Crystals of space group Fm-3m: volume per atom and density

Calculated volume per atom and density of 9 crystals of space group Fm-3m. Method CHGNet 0.3.0, program the chgnet package. Unlike the other columns, mean atomic mass follows directly from the formula.

| crystal | volume per atom (Å³) | density (g/cm³) | mean atomic mass (u) |
|---|---|---|---|
| Cs2NaInF6 | 18.616 | 4.62 | 52 |
| Sr2YVO6 | 13.877 | 4.92 | 41 |
| GaSn3 | 25.593 | 6.91 | 106 |
| Rb2KFeF6 | 18.436 | 3.42 | 38 |
| Na2NiF6 | 12.336 | 3.27 | 24 |
| Mn6AlGaC2 | 11.029 | 6.78 | 45 |
| Ba2YBiO6 | 16.602 | 6.69 | 67 |
| MnFePd6 | 14.906 | 10.43 | 94 |
| Ba2TaFeO6 | 13.780 | 7.32 | 61 |

MnFePd6 tops the table in density with 10.43 g/cm³, and Na2NiF6 comes last with 3.27 g/cm³. Where mean atomic mass is higher, density is mostly higher as well.

Cs2NaInF6 and Sr2YVO6 go against this. Cs2NaInF6 has the higher mean atomic mass (52 u against 41 u) but a lower density (4.62 g/cm³ against 4.92 g/cm³). Although its atoms are heavier, Cs2NaInF6 has the lower density of the two. Its volume per atom, 18.616 Å³ compared with 13.877 Å³ for Sr2YVO6, more than offsets the extra mass. For the 3 crystals that contain fluorine, the mean density is 3.77 g/cm³, compared with 7.17 g/cm³ for the rest.